# Crystals of space group P6/mmm: density and volume per atom

The table below lists density and volume per atom for 6 crystals of space group P6/mmm, calculated with PBE+D2 in ABINIT.

| crystal | density (g/cm³) | volume per atom (Å³) |
|---|---|---|
| CrB2 | 5.4 | 7.48 |
| TiB2 | 4.6 | 8.38 |
| MgB2 | 2.7 | 9.38 |
| ZrB2 | 6.2 | 10.07 |
| YB2 | 5.1 | 11.92 |
| As | 5.1 | 24.59 |

Volume per atom and density do not appear to be connected in any clear way here. The density follows from two numbers, the mean atomic mass and the volume per atom. Dividing the first, in u, by the second, in Å³, and multiplying by 1.6605 gives g/cm³. The largest volume per atom in the table belongs to As (24.59 Å³), the smallest to CrB2 (7.48 Å³).